Computed Debye temperature, elastic constant C12 and mean nearest-neighbour distance of crystals of three elements

This table collects calculated Debye temperature, elastic constant C12 and mean nearest-neighbour distance for 7 crystals of three elements. The method throughout is PET-OMAD-S, and the program is UPET 0.3.1.

<table>
<tr><th>crystal</th><th>elastic Debye temperature (K)</th><th>C12 (GPa)</th><th>mean nearest-neighbour distance (Å)</th></tr>
<tr><td>HgPbTe2 (R-3m)</td><td>121.7</td><td>39.15</td><td>3.0676</td></tr>
<tr><td>BPS4 (I-4)</td><td>436.3</td><td>7.53</td><td>1.9449</td></tr>
<tr><td>ScInNi2 (Heusler)</td><td>346.6</td><td>109.13</td><td>2.6778</td></tr>
<tr><td>GaMo6Bi (Pm-3)</td><td>415.3</td><td>124.21</td><td>2.5210</td></tr>
<tr><td>ScNi2Si2 (I4/mmm)</td><td>453.7</td><td>86.46</td><td>2.3812</td></tr>
<tr><td>Al3InAg4 (P-6m2)</td><td>219.3</td><td>66.17</td><td>2.7964</td></tr>
<tr><td>AuSbS2 (R-3m)</td><td>142.1</td><td>92.28</td><td>2.6847</td></tr>
</table>

Broadly, the Debye temperature moves against the mean nearest-neighbour distance: a larger mean nearest-neighbour distance mostly goes with a lower Debye temperature. ScNi2Si2 and BPS4 show an exception. The mean nearest-neighbour distance is larger for ScNi2Si2 (2.3812 Å, against 1.9449 Å for BPS4), yet the Debye temperature of ScNi2Si2 is higher: 453.7 K against 436.3 K. ScInNi2 and AuSbS2 have nearly the same mean nearest-neighbour distance (2.6778 Å and 2.6847 Å), but clearly different Debye temperatures: 346.6 K and 142.1 K.